Below are 8 crystals of space group Immm that contain molybdenum. Their volume per atom, density and lattice parameter c were calculated with LDA. The program was SIESTA.

\begin{tabular}{lrrr}
\hline
crystal & volume per atom (Å³) & density (g/cm³) & c (Å) \\
\hline
Ti2MoN3 & 9.3 & 6.92 & 9.034 \\
NbMo3SiC3 & 11.6 & 7.99 & 8.942 \\
NbMo3 & 15.6 & 10.12 & 8.916 \\
TiMo3 & 15.1 & 9.25 & 8.820 \\
Pt2Mo & 14.6 & 18.40 & 8.212 \\
Pd2Mo & 14.2 & 12.01 & 8.099 \\
MoSn3O8 & 12.0 & 6.67 & 6.670 \\
V2MoSnO8 & 10.6 & 5.82 & 6.474 \\
\hline
\end{tabular}

No crystal in the table has a volume per atom above that of NbMo3, which is 15.6 Å³. No crystal has one below that of Ti2MoN3, which is 9.3 Å³. Crystals with a larger volume per atom mostly have a higher density as well. Not every pair follows the trend. For NbMo3, the volume per atom is 15.6 Å³ and the density is 10.12 g/cm³. For Pt2Mo, they are 14.6 Å³ and 18.40 g/cm³. So NbMo3 has the larger volume per atom but the lower density. Mean atomic mass in u, divided by volume per atom in Å³, gives the density up to a factor. This factor is 1.6605 for g/cm³.

The results here use LDA. It usually underestimates volumes slightly, which makes densities slightly too high.